## Layer spacing and mean nearest-neighbour distance of sheets that contain copper

Unnamed-code calculations with PBE+D3(BJ) give the layer spacing and mean nearest-neighbour distance of the 8 sheets that contain copper listed here.

| crystal | form | layer spacing (Å) | mean nearest-neighbour distance (Å) |
|---|---|---|---|
| CuSnO2 | 3 layers | 4.340 | 2.02 |
| CuSn3O4 | 2 layers | 4.731 | 2.07 |
| CuCl2 | 4 layers | 5.707 | 2.28 |
| Cu2TeS | 3 layers | 5.467 | 2.37 |
| CuBr2 | 3 layers | 5.902 | 2.42 |
| ZnCuAsBr | 2 layers | 7.010 | 2.42 |
| Cu2TeSe | 2 layers | 6.491 | 2.48 |
| Ni2CuI6 | 2 layers | 6.475 | 2.69 |

Where the mean nearest-neighbour distance is larger, the layer spacing is usually larger too. Ni2CuI6 and ZnCuAsBr run against this trend. The mean nearest-neighbour distance of Ni2CuI6 is larger (2.69 Å against 2.42 Å), but its layer spacing is smaller (6.475 Å against 7.010 Å). ZnCuAsBr has the largest layer spacing (7.010 Å), CuSnO2 the smallest (4.340 Å).